The table lists 9 crystals of space group R-3m that contain carbon with their lattice parameter c, Fermi velocity and density. We calculated these values with optB88-vdW, using CP2K 2026.2.

```json
[
  {"crystal": "HfTaC2", "c (Å)": 15.7499, "mean Fermi velocity (×10⁵ m/s)": 7.5, "density (g/cm³)": 13.63},
  {"crystal": "ZrTaC2", "c (Å)": 15.9074, "mean Fermi velocity (×10⁵ m/s)": 7.3, "density (g/cm³)": 10.27},
  {"crystal": "TaNbC2", "c (Å)": 15.5199, "mean Fermi velocity (×10⁵ m/s)": 7.2, "density (g/cm³)": 11.03},
  {"crystal": "TiTaC2", "c (Å)": 15.2054, "mean Fermi velocity (×10⁵ m/s)": 6.7, "density (g/cm³)": 9.85},
  {"crystal": "WMoC2", "c (Å)": 15.1447, "mean Fermi velocity (×10⁵ m/s)": 6.0, "density (g/cm³)": 12.03},
  {"crystal": "Hf2SiC", "c (Å)": 19.8034, "mean Fermi velocity (×10⁵ m/s)": 5.8, "density (g/cm³)": 10.54},
  {"crystal": "TiMoC2", "c (Å)": 15.1687, "mean Fermi velocity (×10⁵ m/s)": 5.1, "density (g/cm³)": 6.80},
  {"crystal": "VMoC2", "c (Å)": 14.8477, "mean Fermi velocity (×10⁵ m/s)": 4.9, "density (g/cm³)": 7.28},
  {"crystal": "ZrMoC2", "c (Å)": 15.6959, "mean Fermi velocity (×10⁵ m/s)": 4.9, "density (g/cm³)": 7.58}
]
```

In most cases, the crystals with a higher density also have a higher Fermi velocity. Compare WMoC2 with ZrTaC2. The density is higher for WMoC2 (12.03 g/cm³ against 10.27 g/cm³). The Fermi velocity is lower for WMoC2 (6.0 ×10⁵ m/s against 7.3 ×10⁵ m/s). The density reaches its maximum of 13.63 g/cm³ for HfTaC2. Its minimum, 6.80 g/cm³, belongs to TiMoC2.